The following table covers 9 crystals of space group P4/mmm and gives their elastic constant C33 and formation energy as calculated with PET-OMat-S in UPET.

```
crystal     C33 (GPa)  formation energy (eV/atom)
Ga5PtW2         229.3                        0.13
FeCu            226.5                        0.09
Fe4Co5Ni        207.4                       −0.02
Co6SiGe         199.4                       −0.15
Fe6SiGe         211.0                       −0.18
CrFePt2         354.2                       −0.20
Ga2CuPt         199.0                       −0.29
Al4Ni3Ag        163.4                       −0.50
HfTi3Nb2N6      493.6                       −1.49
```

The formation energy gives no useful indication of the elastic constant C33 here.